Below are 8 crystals of space group C2/m that contain platinum. For each one the degree of spin polarisation near the Fermi level and density were calculated with PBE, using SIESTA.

| crystal | degree of spin polarisation (%) | density (g/cm³) |
|---|---|---|
| FePt3 | 31.98 | 17.757 |
| CoPt2Rh | 26.58 | 15.970 |
| Fe3CoPt4 | 42.50 | 14.986 |
| Co2NiPdPt2 | 62.73 | 13.890 |
| Fe4NiPtIr2 | 9.26 | 13.695 |
| Fe4NiPd2Pt | 56.90 | 10.748 |
| Fe4Co2NiPt | 64.07 | 10.213 |
| Ca2VPtO6 | 96.24 | 6.174 |

There is a trend. A higher degree of spin polarisation near the Fermi level tends to go with a lower density. FePt3 has a higher degree of spin polarisation near the Fermi level than Fe4NiPtIr2 (31.98 % against 9.26 %). Yet its density is higher: 17.757 g/cm³ against 13.695 g/cm³. Of all the crystals, FePt3 has the highest density. It is 17.757 g/cm³. At the other end stands Ca2VPtO6, with 6.174 g/cm³.